With GPAW, the formation energy and Fermi velocity were computed at the r2SCAN level for 10 crystals of space group P-6m2, which are collected in the following table.

| crystal | formation energy (eV/atom) | mean Fermi velocity (×10⁵ m/s) |
|---|---|---|
| InBC | 0.3753 | 7.71 |
| Li2CdGe | 0.1793 | 8.25 |
| Li2CdSn | 0.0568 | 9.18 |
| Li2CdPb | 0.0247 | 9.19 |
| CuPd2Sn | -0.1458 | 6.69 |
| NaLiHg | -0.1769 | 7.32 |
| WMoC2 | -0.2233 | 5.44 |
| BaAlPb | -0.4720 | 5.83 |
| TaWN2 | -0.7145 | 5.38 |
| HfNbC2 | -0.7520 | 4.44 |

Of all entries, Li2CdPb has the highest Fermi velocity, at 9.19 ×10⁵ m/s, and HfNbC2 the lowest, at 4.44 ×10⁵ m/s. For most crystals in the table, a higher Fermi velocity is accompanied by a higher formation energy.

One deviation is found for Li2CdPb and InBC. The Fermi velocity is 9.19 ×10⁵ m/s for Li2CdPb and 7.71 ×10⁵ m/s for InBC, while the formation energy is 0.0247 eV/atom and 0.3753 eV/atom, so the formation energy of Li2CdPb is lower despite its higher Fermi velocity. The Fermi velocity of WMoC2 is 5.44 ×10⁵ m/s and that of TaWN2 is 5.38 ×10⁵ m/s, so the two are close in this respect. Their formation energy, however, is -0.2233 eV/atom and -0.7145 eV/atom respectively.